All values below are calculated results, not measurements: mean nearest-neighbour distance, surface energy and work function of 12 films that contain nitrogen, obtained with PBEsol using the unnamed code.

```
crystal,crystal structure,film,mean nearest-neighbour distance (Å),surface energy (J/m²),work function (eV)
Sc3AlN4(11-20),R-3m,4.6 Å,2.07,3.1,3.455
TiN(110),rock salt,5.9 Å,2.00,3.1,3.345
Hf2Ti2NbN5(010),Imm2,8.8 Å,2.12,1.6,2.681
MgSc2N(10-10),P6_3/mmc,8.3 Å,2.37,1.5,3.128
ScGaIn2N4(11-20),R-3m,8.0 Å,2.13,1.9,4.382
WN2(11-20),P-6m2,4.3 Å,1.55,3.7,3.803
Nb2N(10-10),P-31m,18.2 Å,2.12,3.0,3.883
ZrTiNbN3(11-20),P3m1,4.6 Å,2.09,2.8,3.408
ZrV2CN2(11-20),P3m1,9.1 Å,1.97,2.3,3.456
Zr2NbC2N(10-10),P-3m1,5.6 Å,2.10,3.6,3.803
ZrN(001),rock salt,4.6 Å,2.21,1.6,2.660
Ti2N(110),I4_1/amd,10.2 Å,2.00,3.0,3.308
```

The largest mean nearest-neighbour distance in the table belongs to MgSc2N(10-10) (2.37 Å), the smallest to WN2(11-20) (1.55 Å). There is an inverse tendency between surface energy and mean nearest-neighbour distance. Where the surface energy is higher, the mean nearest-neighbour distance is mostly smaller. Zr2NbC2N(10-10) goes against this: its surface energy is higher than that of ZrV2CN2(11-20) (3.6 J/m² against 2.3 J/m²), yet its mean nearest-neighbour distance is larger (2.10 Å against 1.97 Å).